Calculated formation energy and lattice parameter b of crystals of space group Pm that contain silicon

Here 8 crystals of space group Pm that contain silicon are set side by side by their formation energy and lattice parameter b. Every value was computed with vdW-DF-cx using SIESTA 5.4.2.

```
crystal,formation energy (eV/atom),b (Å)
Ni2PtSi2Ge,-0.37,3.348
Ni2IrSi2Ge,-0.39,3.397
CoPt3Si2Ge2,-0.51,3.578
PdPt3Si2Ge2,-0.53,3.600
Ti3NbSi4,-0.77,3.657
Ti3TaSi4,-0.74,3.661
HfTi3Si4,-0.82,3.673
ZrTi3Si4,-0.84,3.678
```

As a rule, crystals with a larger lattice parameter b here have a lower formation energy, though the pattern is not without exceptions. Not every crystal follows suit. Although Ti3TaSi4 exceeds Ti3NbSi4 in lattice parameter b, with 3.661 Å against 3.657 Å, its formation energy of -0.74 eV/atom is higher than that of Ti3NbSi4, which is -0.77 eV/atom.